Worked example: electron affinity and band gap of films with (11-20) faces

The table below lists the electron affinity and band gap of 14 films with (11-20) faces, all calculated with r2SCAN+D3(BJ) in VASP. The atomic positions and cell shapes come from an earlier relaxation with PBE.

\begin{tabular}{lrrrr}
\hline
crystal & crystal structure & film & electron affinity (eV) & band gap (eV) \\
\hline
Li4BrCl3(11-20) & R-3m & 9.3 Å & 1.33 & 5.337 \\
MgO(11-20) & P6\_3/mmc & 8.8 Å & 1.94 & 3.596 \\
Mg2SeS(11-20) & P3m1 & 6.2 Å & 2.83 & 3.549 \\
Li3As(11-20) & P6/mmm & 11.3 Å & 2.95 & 1.149 \\
MgCd4Se5(11-20) & R3m & 4.4 Å & 3.69 & 2.453 \\
AlBSbAs(11-20) & R3m & 3.9 Å & 3.97 & 1.541 \\
AlGa4Sb5(11-20) & R3m & 8.8 Å & 3.99 & 0.829 \\
In2AsP(11-20) & R3m & 8.6 Å & 4.02 & 1.302 \\
AlIn2AsP2(11-20) & P3m1 & 10.4 Å & 4.13 & 1.389 \\
CdS(11-20) & NiAs type & 3.8 Å & 4.22 & 2.393 \\
Al4SbAsP2(11-20) & R3m & 10.1 Å & 4.52 & 0.681 \\
CdHgSeS(11-20) & – & 9 Å, S at the surface & 4.54 & 1.420 \\
AlInSbP(11-20) & P3m1 & 6.4 Å & 4.61 & 0.516 \\
Al2Ga3P5(11-20) & R3m & 5.8 Å & 5.01 & 0.769 \\
\hline
\end{tabular}

Here the band gap and the electron affinity tend to move in opposite directions. A case that runs against it is CdS(11-20), whose band gap of 2.393 eV exceeds the 1.149 eV of Li3As(11-20), while its electron affinity of 4.22 eV is larger than the value for Li3As(11-20), 2.95 eV. The trend also fails for CdHgSeS(11-20) and AlGa4Sb5(11-20): CdHgSeS(11-20) has the larger band gap of the two (1.420 eV against 0.829 eV), but its electron affinity is larger, 4.54 eV compared with 3.99 eV for AlGa4Sb5(11-20). A mean band gap of 0.954 eV is found for the 6 crystals that contain aluminium, and one of 2.650 eV for the rest. In this set, no crystal has a band gap above that of Li4BrCl3(11-20) (5.337 eV), and none has one below that of AlInSbP(11-20) (0.516 eV).